## Computed values of minimum direct gap, bulk modulus and elastic constant C44, crystals that contain selenium

We ran PBE+D3(BJ) calculations in VASP for 14 crystals that contain selenium. The table gives the resulting minimum direct gap, bulk modulus and elastic constant C44 for each of them.

\begin{tabular}{lrrr}
\hline
crystal & minimum direct gap (eV) & bulk modulus (GPa) & C44 (GPa) \\
\hline
GaTlSeS (P3m1) & 0.25 & 29.5 & 11.26 \\
InSe (R3m) & 0.28 & 27.0 & 10.37 \\
Bi2Te2Se (R3m) & 0.37 & 39.6 & 34.52 \\
GeSn3Se4S4 (P3m1) & 0.54 & 36.2 & 10.50 \\
Zn3Te2Se (P3m1) & 0.64 & 52.8 & 20.73 \\
MoTeSe (P-6m2) & 0.68 & 52.7 & 26.57 \\
WTeSe (P-6m2) & 0.73 & 54.3 & 27.30 \\
ZrSnSe4 (P-3m1) & 0.79 & 35.1 & 10.81 \\
Mg2SiSe6S (R3) & 0.91 & 29.5 & 11.89 \\
Mo2Te3Se (P3m1) & 0.92 & 50.1 & 27.45 \\
ZrHfSe3S (P3m1) & 0.92 & 37.3 & 14.10 \\
ZrHfSe2S2 (P3m1) & 1.20 & 38.3 & 13.19 \\
MoSe2 (R3m) & 1.54 & 56.3 & 23.62 \\
MoSeS (P6\_3mc) & 1.59 & 60.0 & 22.41 \\
\hline
\end{tabular}

The elastic constant C44 is highest for Bi2Te2Se (34.52 GPa) and lowest for InSe (10.37 GPa). In most cases, the crystal with the higher bulk modulus also has the higher elastic constant C44. This does not hold for MoSeS and Bi2Te2Se. The bulk modulus of MoSeS is higher (60.0 GPa against 39.6 GPa), but its elastic constant C44 of 22.41 GPa is lower than the 34.52 GPa of Bi2Te2Se. MoSe2 and Mo2Te3Se form a further exception: MoSe2 has the higher bulk modulus of the two (56.3 GPa against 50.1 GPa), but its elastic constant C44 is lower than that of Mo2Te3Se (23.62 GPa against 27.45 GPa). Among the entries, 5 crystals contain tellurium. Their elastic constant C44 averages 27.31 GPa, and that of the other crystals 14.24 GPa.